### Basal-plane Drude plasma energy, maximum zone-centre phonon frequency without LO shift, volume per atom and basal-plane product of resistivity and mean free path for a set of crystals that contain carbon

The following table gives calculated values of basal-plane Drude plasma energy, maximum zone-centre phonon frequency without LO shift, volume per atom and basal-plane product of resistivity and mean free path for 7 crystals that contain carbon. All values were obtained with PBEsol in the unnamed code.

| crystal | structure | basal-plane Drude plasma energy (eV) | max. phonon at Γ, no LO shift (cm⁻¹) | volume per atom (Å³) | basal-plane product of resistivity and mean free path (×10⁻¹⁶ Ω m²) |
|---|---|---|---|---|---|
| Ti2CN | R-3m | 6.33 | 713 | 9.59 | 8.41 |
| Pd2BC2 | I4/mmm | 5.34 | 1541 | 10.17 | 10.00 |
| CaGaC | P4/nmm | 4.90 | 638 | 17.03 | 8.51 |
| Ti2VC3 | P-3m1 | 4.03 | 702 | 9.47 | 13.68 |
| MoSi2C3 | P3m1 | 2.94 | 790 | 11.09 | 20.57 |
| ZrHfCO | P3m1 | 2.72 | 638 | 12.12 | 31.07 |
| TiTaVC2 | R3m | 2.66 | 684 | 11.34 | 17.23 |

As a rule, though with some exceptions, the crystals with a larger volume per atom are those with a lower maximum zone-centre phonon frequency without LO shift. Pd2BC2 departs from this trend. Its volume per atom is larger than that of Ti2VC3 (10.17 Å³ against 9.47 Å³), yet its maximum zone-centre phonon frequency without LO shift is higher (1541 cm⁻¹ against 702 cm⁻¹). A mean volume per atom of 10.13 Å³ is found for the 3 crystals that contain titanium, as against 12.60 Å³ for the rest of the table.